The 12 crystals that contain molybdenum in the table were treated with r2SCAN in the unnamed plane-wave code, and their minimum optical phonon frequency, longitudinal speed of sound, volume per atom and Fermi velocity are given as calculated.

```
crystal	min. optical phonon at Γ (cm⁻¹)	longitudinal speed of sound (km/s)	volume per atom (Å³)	mean Fermi velocity (×10⁵ m/s)
TiMo2 (I4/mmm)	220.76	6.2	15.7	4.85
VMoC (P3m1)	217.58	7.8	11.6	4.85
Mo2SiC (P-6m2)	190.07	7.8	12.5	4.51
TiMo2 (CdI2 type)	183.97	6.0	15.7	4.07
TiMoN (P3m1)	182.37	7.6	12.1	4.97
TiNbMo2 (P2/m)	164.89	5.7	16.3	4.03
AgMo3 (P4/mmm)	140.98	5.2	16.1	3.56
CoRuMo2 (P4/mmm)	140.12	6.5	13.6	4.84
TaRuWMo (F-43m)	119.75	5.5	15.7	4.18
TaW2Mo (P4mm)	119.47	5.2	16.3	7.62
NbMo3 (Cmmm)	107.42	6.3	16.2	7.31
PtRhMo2 (P4mm)	74.28	5.4	15.0	5.05
```

Ordered by longitudinal speed of sound, the crystals fall roughly into the reverse order of volume per atom. One departure from this trend concerns NbMo3 and PtRhMo2. Although the longitudinal speed of sound of NbMo3 is higher (6.3 km/s versus 5.4 km/s), its volume per atom is larger (16.2 Å³ versus 15.0 Å³).